### Crystals of two elements and their calculated median optical transition energy, minimum direct gap and refractive index at 193 nm

Below are calculated values of the median optical transition energy, minimum direct gap and refractive index at 193 nm for 8 crystals of two elements, obtained with r2SCAN in VASP.

| crystal | structure | median optical transition energy (eV) | minimum direct gap (eV) | refractive index at 193 nm |
|---|---|---|---|---|
| GaN | zinc blende | 8.10 | 2.1 | 2.871 |
| GeO2 | Pbca | 11.27 | 2.8 | 2.228 |
| LiO | P4_2/mnm | 9.80 | 4.1 | 1.878 |
| In2Te3 | I4_1md | 4.41 | 1.7 | 1.421 |
| Mg2C3 | Pnnm | 5.12 | 3.0 | 1.215 |
| InTe | I4/mcm | 3.22 | 0.2 | 1.060 |
| In3Os | P4_2/mnm | 3.15 | 0.9 | 1.020 |
| In3Fe | P4_2/mnm | 2.34 | 0.6 | 0.621 |

The refractive index at 193 nm and the median optical transition energy broadly rise together: a higher refractive index at 193 nm usually comes with a higher median optical transition energy. A counterexample is GaN, whose refractive index at 193 nm (2.871) is higher than that of GeO2 (2.228) but whose median optical transition energy (8.10 eV) is lower than the value for GeO2 (11.27 eV).

Taken as a group, the 4 crystals that contain indium average 1.030 in refractive index at 193 nm, against 2.048 for all other entries. The highest refractive index at 193 nm in the table belongs to GaN, at 2.871, while In3Fe has the lowest, at 0.621.